# Calculated density, band gap and mean nearest-neighbour distance of crystals that contain indium

Below are calculated values for 9 crystals that contain indium. The table gives the density, band gap and mean nearest-neighbour distance, computed with PBEsol in VASP.

```
crystal	structure	density (g/cm³)	band gap (eV)	mean nearest-neighbour distance (Å)
ScAl2InO6	Imm2	5.28	2.40	1.93
Al3In2N5	R-3m	6.33	1.84	2.13
Ga5InP6	R3	4.30	1.18	2.37
Ga3InAs2P2	Pmm2	4.92	0.58	2.42
In2AuP3	P3m1	6.09	0.00	2.47
In2BiSe4	P4/nnc	6.05	1.49	2.66
Zr2InCuAu	Cmmm	9.85	0.00	2.69
YSc3Ga3In2Sb9	P31m	6.36	0.00	2.88
LaScIn6	P4/mmm	7.52	0.00	3.18
```

The band gap and the mean nearest-neighbour distance tend to move in opposite directions. A larger band gap usually comes with a smaller mean nearest-neighbour distance. In2BiSe4 and Ga3InAs2P2 break the tendency. With 1.49 eV, In2BiSe4 has a larger band gap than Ga3InAs2P2, which has 0.58 eV. Yet the mean nearest-neighbour distance of In2BiSe4, 2.66 Å, is larger than that of Ga3InAs2P2, 2.42 Å.